## Results for crystals of three elements: bulk modulus, elastic constant C11 and minimum optical phonon frequency

The bulk modulus, elastic constant C11 and minimum optical phonon frequency of 17 crystals of three elements follow, all computed in SevenNet with SevenNet-0.

| crystal | bulk modulus (GPa) | C11 (GPa) | min. optical phonon at Γ (cm⁻¹) |
|---|---|---|---|
| HfSnO3 (cubic perovskite) | 171 | 319.06 | -191.51 |
| Mn3Al3Rh2 (P-6m2) | 138 | 212.24 | -80.46 |
| MgAg4Sn (F-43m) | 72 | 87.17 | -33.69 |
| Hg2SeS (P3m1) | 44 | 59.26 | 21.94 |
| SrCa6Pb (P4/mmm) | 18 | 21.67 | 22.73 |
| TaSi3Ge4 (P-43m) | 90 | 108.99 | 33.26 |
| Hf5Al2C3 (R-3m) | 147 | 225.55 | 33.48 |
| Ta2Cu3Ag (P3m1) | 132 | 177.49 | 38.04 |
| MgZn3Se4 (P3m1) | 54 | 82.24 | 40.40 |
| Al2CuAg (P-6m2) | 99 | 108.38 | 56.95 |
| MnNi6Pt (Fm-3m) | 195 | 239.33 | 85.14 |
| Mg3GaN (Pm-3m) | 56 | 70.97 | 91.14 |
| NaMg4Sc (F-43m) | 36 | 53.09 | 92.40 |
| LuHgSn (half-Heusler) | 65 | 67.46 | 95.27 |
| TaNbN2 (P-6) | 285 | 335.74 | 95.42 |
| ScHf2C3 (P-3m1) | 234 | 411.63 | 101.71 |
| NaInF4 (R-3m) | 58 | 102.49 | 105.95 |

A higher elastic constant C11 mostly goes with a higher bulk modulus. Exceptions exist, among them MgZn3Se4 and LuHgSn. The elastic constant C11 of MgZn3Se4 is higher (82.24 GPa versus 67.46 GPa), while its bulk modulus is lower (54 GPa versus 65 GPa). The highest elastic constant C11 belongs to ScHf2C3 (411.63 GPa), the lowest to SrCa6Pb (21.67 GPa).

The table lists imaginary frequencies as negative numbers. Where one appears, the structure is not stable in this form.